For 10 crystals of space group P4/mmm, the elastic constant C44, Young's modulus and elastic constant C13 were calculated with PET-OMat-S, using UPET. The results are given in the table below.

\begin{tabular}{lrrr}
\hline
crystal & C44 (GPa) & Young's modulus (GPa) & C13 (GPa) \\
\hline
CoPdRu2 & 151.34 & 284 & 178 \\
HfCo2Si & 71.28 & 175 & 151 \\
Co5NiCu2 & 118.26 & 201 & 139 \\
Al3GaNi4 & 111.54 & 173 & 137 \\
Ti4CN3 & 162.71 & 428 & 135 \\
Fe6CoGe & 113.23 & 172 & 122 \\
Ti2NiW & 50.20 & 141 & 109 \\
LaZnPt2 & 24.96 & 64 & 89 \\
InAg6Sn & 23.68 & 37 & 72 \\
LaPd2As2 & 12.14 & 72 & 63 \\
\hline
\end{tabular}

The elastic constant C44 and the Young's modulus mostly move in the same direction. A crystal with a higher elastic constant C44 usually also has a higher Young's modulus. Compare Fe6CoGe and HfCo2Si: the elastic constant C44 is higher for Fe6CoGe (113.23 GPa as opposed to 71.28 GPa), yet the Young's modulus of Fe6CoGe is lower, at 172 GPa against 175 GPa. Of the crystals in the table, Ti4CN3 has the highest Young's modulus, at 428 GPa, and InAg6Sn has the lowest, at 37 GPa.